**Computed minimum optical phonon frequency, maximum zone-centre phonon frequency without LO shift and density of states near the Fermi level for crystals that contain tin**

For 7 crystals that contain tin I calculated minimum optical phonon frequency, maximum zone-centre phonon frequency without LO shift and density of states near the Fermi level with vdW-DF-C09. The runs were done in SIESTA, and the results are in the table.

```
crystal,structure,min. optical phonon at Γ (cm⁻¹),"max. phonon at Γ, no LO shift (cm⁻¹)",DOS within 0.2 eV of the Fermi level (states/eV per atom)
TiSn,NiAs type,121.2,267,0.7
Li2Sn,antifluorite,297.6,305,0.6
In2NiPdSn4,P-3m1,40.7,199,0.4
ReSnS4,P-6m2,38.5,394,0.4
Sn5C3,P-43m,69.0,471,0.2
HgSnS2,P4/mmm,42.4,211,0.2
Mg2Sn,antifluorite,193.4,250,0.1
```

Of all entries, TiSn has the highest density of states near the Fermi level, at 0.7 states/eV per atom. Mg2Sn has the lowest, at 0.1 states/eV per atom. There is no discernible trend of density of states near the Fermi level with maximum zone-centre phonon frequency without LO shift among these entries.